For 8 crystals that contain lanthanum, the volume per atom and band gap were calculated with PBEsol using VASP 6.6.1. The results are collected in the following table. Unlike the other columns, the mean atomic mass is derived from the formula alone and was not calculated.

```
crystal             mean atomic mass (u)  volume per atom (Å³)  band gap (eV)
LaLu2AlO6 (R3)                      61.2                12.982            3.8
NaLaHf2O6 (P4/mmm)                  61.5                13.413            3.5
La2HfZnO6 (Fm-3m)                   61.8                12.896            1.8
LaCuC2O6 (R-3)                      32.2                11.713            1.1
LaMg2PO2 (I4/mmm)                   41.7                16.290            0.0
LaYTi2S6 (Fm-3m)                    51.6                19.864            0.0
LaNi2SiGe (Fmm2)                    71.4                16.371            0.0
La2GaPd2As (Imm2)                  105.9                22.332            0.0
```

There is a general tendency for the band gap to be smaller in crystals with a larger volume per atom. The tendency does not hold for LaLu2AlO6 and LaCuC2O6: with 12.982 Å³ the volume per atom of LaLu2AlO6 is larger than the 11.713 Å³ of LaCuC2O6, while the band gap of LaLu2AlO6, 3.8 eV, is larger than that of LaCuC2O6, 1.1 eV.